### Worked example: mean nearest-neighbour distance and basal-plane lattice thermal conductivity at 300 K for crystals of space group I4/mmm

The mean nearest-neighbour distance and basal-plane lattice thermal conductivity at 300 K of 9 crystals of space group I4/mmm are given below. These values come from calculations with PET-OMat-S in UPET 0.3.1. The mean atomic mass is not a calculated result. It follows directly from the chemical formula.

| crystal | mean nearest-neighbour distance (Å) | basal-plane lattice thermal conductivity at 300 K (W/(m K)) | mean atomic mass (u) |
|---|---|---|---|
| Ba2SnO4 | 2.26 | 4.57 | 65.34 |
| K6SeS2 | 3.26 | 2.08 | 41.96 |
| Sc2InN3 | 2.24 | 14.93 | 41.13 |
| Ca2ZnN2 | 2.07 | 8.48 | 34.71 |
| MgZn2O3 | 2.15 | 8.91 | 33.84 |
| Na6SeS2 | 2.87 | 3.04 | 31.23 |
| Al2GaN3 | 2.04 | 22.70 | 27.62 |
| Li6SeS2 | 2.50 | 7.08 | 20.53 |
| Li2CN2 | 1.57 | 13.88 | 10.78 |

A tendency appears when we sort by the mean nearest-neighbour distance. As the mean nearest-neighbour distance becomes larger, the basal-plane lattice thermal conductivity at 300 K mostly becomes lower. An exception to the trend: Sc2InN3 has a larger mean nearest-neighbour distance than Ca2ZnN2 (2.24 Å against 2.07 Å), but a higher basal-plane lattice thermal conductivity at 300 K (14.93 W/(m K) against 8.48 W/(m K)). Compare Ba2SnO4 and Sc2InN3. Their mean nearest-neighbour distances are nearly equal, 2.26 Å and 2.24 Å. Their basal-plane lattice thermal conductivities at 300 K differ clearly, 4.57 W/(m K) against 14.93 W/(m K).